### Table: minimum direct gaps for crystals that contain arsenic

This page gives calculated minimum direct gaps for 10 crystals that contain arsenic. The calculations were done in ABINIT at the G0W0@PBE level. These calculations start from structures that had already been relaxed with PBE. The mean atomic mass in the table comes straight from the formula, not from the calculations.

```json
[
  {"crystal": "TaAsO4", "structure": "Cmmm", "minimum direct gap (eV)": 2.157, "mean atomic mass (u)": 53},
  {"crystal": "B3SbAsP", "structure": "P3m1", "minimum direct gap (eV)": 1.943, "mean atomic mass (u)": 43},
  {"crystal": "Al2GaAs2P", "structure": "P3m1", "minimum direct gap (eV)": 1.859, "mean atomic mass (u)": 51},
  {"crystal": "AlGa2AsP2", "structure": "P3m1", "minimum direct gap (eV)": 1.700, "mean atomic mass (u)": 51},
  {"crystal": "Ca3SbAs", "structure": "Pmm2", "minimum direct gap (eV)": 1.592, "mean atomic mass (u)": 63},
  {"crystal": "K2Ca2BiAs", "structure": "P4mm", "minimum direct gap (eV)": 1.369, "mean atomic mass (u)": 74},
  {"crystal": "Li3LaAsP", "structure": "P3m1", "minimum direct gap (eV)": 1.365, "mean atomic mass (u)": 44},
  {"crystal": "AlGa2As3", "structure": "P3m1", "minimum direct gap (eV)": 0.936, "mean atomic mass (u)": 65},
  {"crystal": "AlAsN2", "structure": "P3m1", "minimum direct gap (eV)": 0.725, "mean atomic mass (u)": 32},
  {"crystal": "Al2BSb2As", "structure": "P3m1", "minimum direct gap (eV)": 0.571, "mean atomic mass (u)": 64}
]
```

Of all crystals in the table, TaAsO4 has the largest minimum direct gap (2.157 eV) and Al2BSb2As the smallest minimum direct gap (0.571 eV). Sorting by mean atomic mass does not bring the minimum direct gap into any recognisable order. Ca3SbAs and Al2BSb2As are a good example that a similar mean atomic mass does not mean a similar minimum direct gap: 63 u and 64 u, but 1.592 eV and 0.571 eV. The mean minimum direct gap is 1.158 eV for the 5 crystals that contain aluminium and 1.685 eV for all other crystals in the table.